Table of mean nearest-neighbour distance, density of states near the Fermi level and formation energy for crystals that contain rhenium

I ran PBEsol calculations in VASP 6.6.1 on 6 crystals that contain rhenium to get their mean nearest-neighbour distance, density of states near the Fermi level and formation energy. The table gives the results. I did not calculate the mean atomic mass. It comes from the chemical formula alone.

| crystal | structure | mean nearest-neighbour distance (Å) | DOS within 0.2 eV of the Fermi level (states/eV per atom) | formation energy (eV/atom) | mean atomic mass (u) |
|---|---|---|---|---|---|
| ReTcO6 | P4/mmm | 1.87 | 0.2 | -1.5930 | 47.40 |
| CrReO6 | P4mm | 1.75 | 0.3 | -1.5831 | 41.77 |
| MgReS4 | P2/m | 2.32 | 0.5 | -0.5451 | 56.46 |
| ReMoS6 | P4/m | 2.20 | 0.4 | -0.2487 | 59.32 |
| Re3P2S3 | P-62m | 2.35 | 0.7 | 0.0103 | 89.59 |
| NiReAs | half-Heusler | 2.43 | 1.3 | 0.6674 | 106.61 |

Of all entries, NiReAs comes out with the largest mean nearest-neighbour distance (2.43 Å), while CrReO6 has the smallest (1.75 Å). On the whole, the mean nearest-neighbour distance is larger where the density of states near the Fermi level is higher. CrReO6 does not fit this: its density of states near the Fermi level is higher than that of ReTcO6 (0.3 states/eV per atom against 0.2 states/eV per atom), yet its mean nearest-neighbour distance is smaller (1.75 Å against 1.87 Å).